Volume per atom and formation energy of crystals of three elements

Listed below are 14 crystals of three elements together with their volume per atom and formation energy. These values were obtained from calculations with PBE performed in VASP 6.6.1. Values of the mean atomic mass were taken from the chemical formula and did not come from the calculations.

| crystal | volume per atom (Å³) | formation energy (eV/atom) | mean atomic mass (u) |
|---|---|---|---|
| SiGeSn2 (P2/c) | 29.06 | 0.17 | 85 |
| La2InCu2 (P4/mbm) | 24.61 | -0.35 | 104 |
| BaCd3Fe8 (I4_1/amd) | 17.32 | 0.34 | 77 |
| MnTlF3 (cubic perovskite) | 15.93 | -2.16 | 63 |
| GaIn3N4 (P3m1) | 15.02 | 0.01 | 59 |
| In2Cu9Au (P3m1) | 14.77 | 0.19 | 83 |
| ZrNiSi2 (P4/mmm) | 14.61 | -0.48 | 52 |
| Ga2FeF9 (P-3m1) | 14.31 | -2.42 | 31 |
| Fe4Si3Sn (R3) | 12.51 | -0.22 | 53 |
| TiSiC2 (P-4m2) | 11.87 | -0.07 | 25 |
| Ge2SnN4 (R3m) | 11.42 | 0.18 | 46 |
| Hf3TiN4 (R-3m) | 11.19 | -1.74 | 80 |
| ZnBe4Ag (F-43m) | 10.45 | 0.02 | 35 |
| Cr3Ni3B2 (P2_1) | 9.90 | -0.16 | 44 |

Of the crystals in the table, SiGeSn2 had the largest volume per atom, at 29.06 Å³, and Cr3Ni3B2 the smallest, at 9.90 Å³. In most cases, a higher mean atomic mass was accompanied by a larger volume per atom. A comparison of Hf3TiN4 and ZrNiSi2 gave a contrary result: Hf3TiN4 had a higher mean atomic mass (80 u, against 52 u for ZrNiSi2), but its volume per atom was smaller (11.19 Å³, against 14.61 Å³).